**Densities of states near the Fermi level for a set of crystals of two elements**

For 13 crystals of two elements, the densities of states near the Fermi level below were calculated with HSE06 in VASP. All crystal structures had first been relaxed with r2SCAN. The formula alone fixes the mean atomic mass, so it is not a result of the calculations.

```
crystal               mean atomic mass (u)  DOS within 0.2 eV of the Fermi level (states/eV per atom)
TaPt (P4/mmm)                       188.01                                                       0.36
SnPb (P-6m2)                        162.95                                                       0.08
Nb3Si (Pm-3n)                        76.70                                                       0.89
PtRu (P4/mmm)                       148.07                                                       0.91
RuMo (CsCl type)                     98.51                                                       0.75
Hf2Ge (I4/mcm)                      143.20                                                       0.25
NbW (Fd-3m)                         138.37                                                       0.61
Al2Cu (antifluorite)                 39.17                                                       0.23
ZrTe (WC type)                      109.41                                                       0.09
WAs2 (Cmc2_1)                       111.23                                                       0.12
InN (WC type)                        64.41                                                       0.06
Al3Ru2 (I4/mmm)                      56.62                                                       0.18
NiSi (Pnma)                          43.39                                                       0.18
```

The highest density of states near the Fermi level belongs to PtRu, at 0.91 states/eV per atom, and the lowest density of states near the Fermi level to InN, at 0.06 states/eV per atom. Across this table, mean atomic mass and density of states near the Fermi level vary without a clear connection.